Computed band gaps for crystals that contain sulfur

Below are 8 crystals that contain sulfur with their band gaps. The values come from calculations with WC, run in Quantum ESPRESSO 7.5. Before these calculations, all crystal structures had been relaxed with r2SCAN. The mean atomic mass is fixed by the formula. It is not an output of the calculations.

\begin{tabular}{lrr}
\hline
crystal & band gap (eV) & mean atomic mass (u) \\
\hline
BaSr3S6 (Imm2) & 1.2 & 59.26 \\
Sr2S3 (I4\_1md) & 1.2 & 54.28 \\
MnSbS2Br (C2/m) & 0.6 & 64.14 \\
Zn2Cd2SeS3 (R3m) & 0.4 & 66.34 \\
Cd4Te3S (P-43m) & 0.4 & 108.06 \\
CuAgS (Cmcm) & 0.2 & 67.83 \\
CdHgS2 (Pmc2\_1) & 0.1 & 94.28 \\
CdS (NiAs type) & 0.4 & 72.23 \\
\hline
\end{tabular}

Averaged over the 4 crystals that contain cadmium, the band gap is 0.3 eV. For the others it is 0.8 eV. The mean atomic mass and the band gap tend to run opposite. A higher mean atomic mass usually comes with a smaller band gap. One exception is Cd4Te3S against CuAgS. Cd4Te3S has the higher mean atomic mass (108.06 u against 67.83 u), but its band gap is larger: 0.4 eV against 0.2 eV.